**Single layers, calculated ionisation energy, electron affinity and band gap**

The following ionisation energy, electron affinity and band gap values were obtained from GPAW calculations with HSE06@PBE. The set comprised 10 single layers. Before these calculations, all structures were relaxed with PBE.

```
crystal       ionisation energy (eV)  electron affinity (eV)  band gap (eV)
SiGeSn2Se2S6                    6.74                    5.54          1.196
Bi2Sb2Se3S3                     6.09                    5.03          1.064
Bi2Se2O                         5.70                    4.20          1.501
Ge2IN                           5.50                    4.09          1.413
PbBr2                           7.63                    4.07          3.562
PbCl2                           8.06                    4.05          4.008
MgCdCl4                         8.96                    3.44          5.519
ZnSiCl6                         8.62                    3.34          5.281
Sn2Pb2SO3                       5.11                    2.33          2.781
BN                              6.64                    0.99          5.650
```

The electron affinity ranged from 0.99 eV for BN to 5.54 eV for SiGeSn2Se2S6. Crystals with a larger electron affinity generally had a smaller band gap. Against the tendency, PbCl2 shows a larger electron affinity than Sn2Pb2SO3 (4.05 eV vs. 2.33 eV), while its band gap is larger (4.008 eV vs. 2.781 eV). The 3 crystals that contain selenium had a mean electron affinity of 4.92 eV, the others one of 3.19 eV.